Calculated surface energy and mean nearest-neighbour distance for films that contain tantalum

This table gives the surface energy and mean nearest-neighbour distance of 9 films that contain tantalum. The values are results of calculations with PET-OMat-S in UPET 0.3.1.

<table>
<tr><th>crystal</th><th>crystal structure</th><th>film</th><th>surface energy (J/m²)</th><th>mean nearest-neighbour distance (Å)</th></tr>
<tr><td>Ta2NbN3(10-10)</td><td>P-62c</td><td>9.0 Å</td><td>2.695</td><td>2.04</td></tr>
<tr><td>Ta5NbN6(10-10)</td><td>P-62m</td><td>13.5 Å</td><td>2.816</td><td>2.06</td></tr>
<tr><td>TaVC2(110)</td><td>P4/mmm</td><td>8.7 Å</td><td>1.069</td><td>2.09</td></tr>
<tr><td>Ta2NbV2C5(010)</td><td>Immm</td><td>6.6 Å</td><td>1.175</td><td>2.12</td></tr>
<tr><td>TaTlS3(010)</td><td>Pnma</td><td>7.1 Å</td><td>0.107</td><td>2.41</td></tr>
<tr><td>TaCoSb(110)</td><td>half-Heusler</td><td>10.5 Å</td><td>0.897</td><td>2.51</td></tr>
<tr><td>TaAl2Ni(100)</td><td>I-4m2</td><td>5.6 Å</td><td>1.853</td><td>2.59</td></tr>
<tr><td>TaW2Mo2(100)</td><td>C2/m</td><td>12.9 Å</td><td>3.420</td><td>2.67</td></tr>
<tr><td>TaAl12(001)</td><td>Im-3</td><td>7.7 Å</td><td>1.086</td><td>2.72</td></tr>
</table>

Knowing the surface energy of a crystal in this table does not tell us much about its mean nearest-neighbour distance. Among these crystals, the mean nearest-neighbour distance of TaAl12(001) is largest, namely 2.72 Å. That of Ta2NbN3(10-10) is smallest, namely 2.04 Å. Take TaVC2(110), with a surface energy of 1.069 J/m², and TaAl12(001), with 1.086 J/m². The two are close. The mean nearest-neighbour distance, at 2.09 Å and 2.72 Å, is not.